For 10 crystals that contain oxygen, elastic constant C13, minimum optical phonon frequency and shear modulus were calculated with LAMMPS at the rigid-ion Morse level, and the results are collected below.

<table>
<tr><th>crystal</th><th>structure</th><th>C13 (GPa)</th><th>min. optical phonon at Γ (cm⁻¹)</th><th>shear modulus (GPa)</th></tr>
<tr><td>SrCaTi2O6</td><td>P4/mmm</td><td>124</td><td>-69.9</td><td>99</td></tr>
<tr><td>Ba2GeSnO6</td><td>P4/mmm</td><td>123</td><td>36.4</td><td>97</td></tr>
<tr><td>MgGeO3</td><td>R32</td><td>111</td><td>188.2</td><td>97</td></tr>
<tr><td>Mg5Zn2O7</td><td>I4/mmm</td><td>110</td><td>90.2</td><td>104</td></tr>
<tr><td>Ba2CaSn3O9</td><td>P4/mmm</td><td>92</td><td>-47.9</td><td>90</td></tr>
<tr><td>BaSr2Ti3O9</td><td>P-3m1</td><td>82</td><td>122.6</td><td>92</td></tr>
<tr><td>BaSrZr2O6</td><td>P4/mmm</td><td>77</td><td>75.8</td><td>102</td></tr>
<tr><td>CrCuSn2O6</td><td>R3</td><td>74</td><td>77.3</td><td>83</td></tr>
<tr><td>LiScO2</td><td>P4_12_12</td><td>67</td><td>45.8</td><td>17</td></tr>
<tr><td>Ba4CaO5</td><td>I4/m</td><td>21</td><td>-83.3</td><td>33</td></tr>
</table>

Ranked by shear modulus, Mg5Zn2O7 stands at the top with 104 GPa and LiScO2 at the bottom with 17 GPa. Crystals with a higher elastic constant C13 mostly have a higher shear modulus as well, though not in every case.

Against this trend, Ba2GeSnO6 has a higher elastic constant C13 than BaSrZr2O6 (123 GPa and 77 GPa), but its shear modulus of 97 GPa is lower than the 102 GPa of BaSrZr2O6. SrCaTi2O6 and Mg5Zn2O7 also go against the tendency. Although the elastic constant C13 of SrCaTi2O6 is higher (124 GPa against 110 GPa), its shear modulus of 99 GPa is lower than the 104 GPa found for Mg5Zn2O7.

Where the phonon table shows a negative frequency, the frequency is in fact imaginary. This indicates that the structure is not stable in its present form.